Minimum optical phonon frequency, density, band gap and volume per atom of crystals of three elements

We ran PBE+SOC calculations in the unnamed code for 8 crystals of three elements and report their minimum optical phonon frequency, density, band gap and volume per atom in the following table.

```
crystal,structure,min. optical phonon at Γ (cm⁻¹),density (g/cm³),band gap (eV),volume per atom (Å³)
Ca2SeS,P-6m2,99.8,2.616,2.61,30.34
NaLiTe,P4/nmm,68.9,3.442,1.99,25.34
Zn2SeS,P3m1,60.8,4.596,1.28,21.84
Cd2SeS,P3m1,38.6,5.010,0.58,27.83
NaAgTe,P4/nmm,31.0,5.451,0.20,26.24
NaCuTe,P4/nmm,-27.8,5.120,0.43,23.15
NaAuTe,P4/nmm,-35.5,7.465,0.00,25.77
CsNaTe,P4/nmm,-76.9,3.430,1.03,45.75
```

Ca2SeS has the highest minimum optical phonon frequency in the table, 99.8 cm⁻¹, and CsNaTe the lowest, −76.9 cm⁻¹. In most cases, the crystal with the larger band gap also has the higher minimum optical phonon frequency. Compare CsNaTe and NaAgTe: CsNaTe has a larger band gap, 1.03 eV against 0.20 eV, and still its minimum optical phonon frequency of −76.9 cm⁻¹ is lower than the 31.0 cm⁻¹ of NaAgTe. Down one group (NaCuTe −27.8 cm⁻¹, NaAgTe 31.0 cm⁻¹, NaAuTe −35.5 cm⁻¹), the minimum optical phonon frequency changes direction at least once. A negative phonon frequency in this table should be read as an imaginary frequency. Its presence means the structure, as it stands, is not a stable one.